**Computed c-axis thermal expansion coefficient at 300 K, basal-plane lattice thermal conductivity at 300 K, entropy at 298 K and Debye temperature for crystals that contain oxygen**

This table gives the c-axis thermal expansion coefficient at 300 K, basal-plane lattice thermal conductivity at 300 K, entropy at 298 K and Debye temperature of 8 crystals that contain oxygen. All values were calculated with PBEsol using VASP.

\begin{tabular}{lrrrrr}
\hline
crystal & structure & c-axis thermal expansion coefficient at 300 K (×10⁻⁶/K) & basal-plane lattice thermal conductivity at 300 K (W/(m K)) & entropy at 298 K (J/(K·mol of atoms)) & elastic Debye temperature (K) \\
\hline
RbTlO2 & R-3m & 19.0 & 5 & 31.34 & 252.88 \\
Y2O3 & P-3m1 & 13.9 & 6 & 21.02 & 426.22 \\
MgZn2O3 & P-3m1 & 13.1 & 8 & 20.55 & 579.78 \\
MgGeO3 & R-3 & 9.1 & 17 & 14.23 & 697.04 \\
LuPO4 & I4\_1/amd & 5.3 & 13 & 16.57 & 490.63 \\
SnO2 & rutile & 4.0 & 32 & 18.40 & 517.62 \\
ScAuO2 & P6\_3/mmc & -3.7 & 9 & 25.10 & 320.75 \\
BeSO4 & I-4 & -4.8 & 15 & 13.28 & 526.67 \\
\hline
\end{tabular}

Of the crystals in the table, RbTlO2 has the largest c-axis thermal expansion coefficient at 300 K (19.0 ×10⁻⁶/K) and BeSO4 the smallest (-4.8 ×10⁻⁶/K). There is a general tendency for the c-axis thermal expansion coefficient at 300 K to be smaller when the basal-plane lattice thermal conductivity at 300 K is higher. This does not hold for MgGeO3 and ScAuO2. Although the basal-plane lattice thermal conductivity at 300 K of MgGeO3 is higher (17 W/(m K) compared with 9 W/(m K)), its c-axis thermal expansion coefficient at 300 K of 9.1 ×10⁻⁶/K is larger than the -3.7 ×10⁻⁶/K of ScAuO2. Another exception concerns SnO2 and BeSO4. Although the basal-plane lattice thermal conductivity at 300 K of SnO2 is higher (32 W/(m K) compared with 15 W/(m K)), its c-axis thermal expansion coefficient at 300 K (4.0 ×10⁻⁶/K) is larger than that of BeSO4 (-4.8 ×10⁻⁶/K).